## Values of bulk modulus and shear modulus for crystals of space group C2/m that contain bromine

The table lists bulk modulus and shear modulus for 6 crystals of space group C2/m that contain bromine. All values were calculated with PBEsol in VASP.

| crystal | bulk modulus (GPa) | shear modulus (GPa) |
|---|---|---|
| NaLi5Br2Cl4 | 30.49 | 19.2 |
| In2IBr | 21.12 | 9.9 |
| PbSbS2Br | 32.32 | 15.8 |
| Na5Br2Cl3 | 24.58 | 14.1 |
| Na3Li3Br2Cl4 | 27.49 | 16.3 |
| Li4BrCl3 | 33.22 | 22.0 |

The shear modulus ranges from 9.9 GPa for In2IBr to 22.0 GPa for Li4BrCl3. Crystals with a higher shear modulus mostly have a higher bulk modulus as well. The rule has exceptions.

The tendency fails for NaLi5Br2Cl4 and PbSbS2Br. The shear modulus is 19.2 GPa for NaLi5Br2Cl4 and 15.8 GPa for PbSbS2Br. The bulk modulus is 30.49 GPa for NaLi5Br2Cl4 and 32.32 GPa for PbSbS2Br, so that of NaLi5Br2Cl4 is lower. Crystals that contain lithium number 3. Their shear modulus averages 19.2 GPa. The rest average 13.3 GPa.

Not every crystal listed here is known to be makeable. Some exist only as calculated structures.